Calculated net spin moments per atom for crystals that contain silicon

This entry records net spin moments per atom of 11 crystals that contain silicon. The values were calculated with WC, using Quantum ESPRESSO. Relaxation of the structures had been done with PBEsol, ahead of the calculations listed here. The mean atomic mass needed no calculation beyond the formula.

| crystal | mean atomic mass (u) | net moment per atom (μB) |
|---|---|---|
| Co3Si2 (P-6m2) | 46.6 | 0.283 |
| Co5Si3Ge2 (P2/m) | 52.4 | 0.192 |
| HfCoNiSi2 (I-4m2) | 70.5 | 0.001 |
| ZnFe2Co4Si (R-3m) | 55.1 | 1.252 |
| Co5Ni2SiGe3 (P-6m2) | 59.8 | 0.200 |
| TiPtSi (half-Heusler) | 90.3 | 0.059 |
| CoRu3Si2Ge2 (Pm) | 70.4 | 0.072 |
| Mn6Fe3Si2Ge (P-3m1) | 52.2 | 0.548 |
| InFe2Co4Si (R-3m) | 61.3 | 1.321 |
| HfCoIrSi2 (Cmme) | 97.2 | 0.023 |
| CoRu3Si3Ge (Pm) | 64.9 | 0.047 |

The net spin moment per atom ranged from 0.001 μB for HfCoNiSi2 to 1.321 μB for InFe2Co4Si. On the whole, a higher mean atomic mass went with a smaller net spin moment per atom in this table. The comparison of InFe2Co4Si with Co3Si2 ran the other way. With 61.3 u against 46.6 u, InFe2Co4Si had the higher mean atomic mass, yet its net spin moment per atom of 1.321 μB was larger than the 0.283 μB of Co3Si2.